For this exercise I calculated the Fermi velocity and density of states near the Fermi level of 13 crystals that contain carbon with PBE, running Elk, and collected the results in the table below. All calculations start from structures relaxed with another method, PBEsol. The mean atomic mass column is taken from the formula, not from the calculations.

| crystal | mean Fermi velocity (×10⁵ m/s) | mean atomic mass (u) | DOS within 0.2 eV of the Fermi level (states/eV per atom) |
|---|---|---|---|
| NbC (rock salt) | 8.19 | 52.46 | 0.36 |
| HfTaC2 (P4/mmm) | 8.06 | 95.87 | 0.27 |
| InC (rock salt) | 7.82 | 63.42 | 0.51 |
| TaNbC2 (R-3m) | 7.49 | 74.47 | 0.34 |
| ZrTaC2 (R-3m) | 7.31 | 74.05 | 0.28 |
| GeSnPbC (P3m1) | 6.60 | 102.64 | 0.51 |
| HfTaC2 (P-4m2) | 6.03 | 95.87 | 0.33 |
| HfNbC2 (P-3m1) | 5.30 | 73.85 | 0.33 |
| TaVC2 (R-3m) | 4.92 | 63.98 | 0.41 |
| GePb2C (P-4m2) | 4.38 | 124.76 | 0.33 |
| TaNbC (P3m1) | 3.50 | 95.29 | 0.30 |
| HfMoC2 (P-3m1) | 3.33 | 74.62 | 0.39 |
| Y2C (R-3m) | 2.24 | 63.27 | 0.91 |

In this table, Fermi velocity and density of states near the Fermi level are not related in any clear way. The highest Fermi velocity in the table belongs to NbC (8.19 ×10⁵ m/s), the lowest to Y2C (2.24 ×10⁵ m/s).